Listed below are 9 films that contain bromine together with their minimum direct gap, electron affinity and mean nearest-neighbour distance. The values come from r2SCAN calculations performed in GPAW.

```
crystal         crystal structure                               film  minimum direct gap (eV)  electron affinity (eV)  mean nearest-neighbour distance (Å)
RbBr(110)               rock salt                             14.9 Å                     4.44                    1.26                                3.402
CsGeBr2Cl(010)                 Cm                             16.0 Å                     2.60                    3.20                                2.696
Ca3Br2F4(111)                   –             9 Å, Br at the surface                     4.76                    3.08                                2.465
CuBr(110)             zinc blende                             10.1 Å                     1.35                    3.88                                2.412
Si2Ge2Br(0001)                  –  13 Å, H-capped, Br at the surface                     0.92                    4.96                                2.353
NaBr(110)               rock salt                              8.4 Å                     4.46                    1.86                                2.874
Ge4Br(0001)                     –  13 Å, H-capped, Br at the surface                     0.17                    5.56                                2.407
Cs2IBr(110)                P4/mmm                             12.4 Å                     4.37                    0.97                                3.758
LiBr(001)               rock salt                             16.5 Å                     5.75                    1.21                                2.692
```

- Among the crystals listed, Cs2IBr(110) has the largest mean nearest-neighbour distance, at 3.758 Å, while Si2Ge2Br(0001) has the smallest, at 2.353 Å.
- There is a general tendency for the electron affinity to decrease as the mean nearest-neighbour distance increases, with some departures from it.
- NaBr(110) and LiBr(001) run counter to this tendency. NaBr(110) has the larger mean nearest-neighbour distance of the two, 2.874 Å against 2.692 Å, but a larger electron affinity, 1.86 eV against 1.21 eV.
- Although their mean nearest-neighbour distances are almost equal, at 2.696 Å and 2.692 Å, CsGeBr2Cl(010) and LiBr(001) differ markedly in electron affinity: 3.20 eV against 1.21 eV.